# Crystals of space group P3m1: calculated elastic constant C44, elastic constant C11 and elastic constant C33

For 17 crystals of space group P3m1 I calculated the elastic constant C44, elastic constant C11 and elastic constant C33 with PET-OMat-S, running the calculations in UPET. The results are in the table that follows.

| crystal | C44 (GPa) | C11 (GPa) | C33 (GPa) |
|---|---|---|---|
| SiSn2 | 23.99 | 82.0 | 91.70 |
| Al4Pt2Ru2Mo | 31.73 | 153.0 | 190.39 |
| GaIn2AsN2 | 31.64 | 127.9 | 162.47 |
| TiVMoN3 | 141.66 | 445.2 | 410.84 |
| TaWSi2C4 | 47.48 | 344.6 | 442.18 |
| NiAgAu4Sn6 | 26.02 | 87.6 | 124.08 |
| Mg2Zn4SeS5 | 21.45 | 94.5 | 115.98 |
| Co3Ni5Si2Ge2 | 48.36 | 312.2 | 317.59 |
| InAgAu2Sb | 18.36 | 81.5 | 76.82 |
| Al6Pt3Rh | 72.78 | 229.4 | 260.07 |
| InAgSn | 12.66 | 65.5 | 86.00 |
| Al3NiIrRu | 76.57 | 330.7 | 354.28 |
| ScAl4BN6 | 52.28 | 164.3 | 384.63 |
| In2Ni2Cu | 26.05 | 144.7 | 201.99 |
| Mo3GeSnC3 | 14.50 | 200.3 | 183.31 |
| Al3SbAs2 | 30.28 | 107.8 | 122.77 |
| CaBe2CS | 61.22 | 195.9 | 194.31 |

Of all the crystals here, TiVMoN3 has the highest elastic constant C11 (445.2 GPa), while InAgSn has the lowest (65.5 GPa). On the whole, the elastic constant C33 is higher where the elastic constant C11 is higher, though not in every case. Al6Pt3Rh and ScAl4BN6 go against this: with 229.4 GPa against 164.3 GPa, Al6Pt3Rh has the higher elastic constant C11, while its elastic constant C33 (260.07 GPa) is lower than that of ScAl4BN6 (384.63 GPa). The mean elastic constant C11 is 78.2 GPa for the 3 crystals that contain silver and 209.5 GPa for all other crystals here.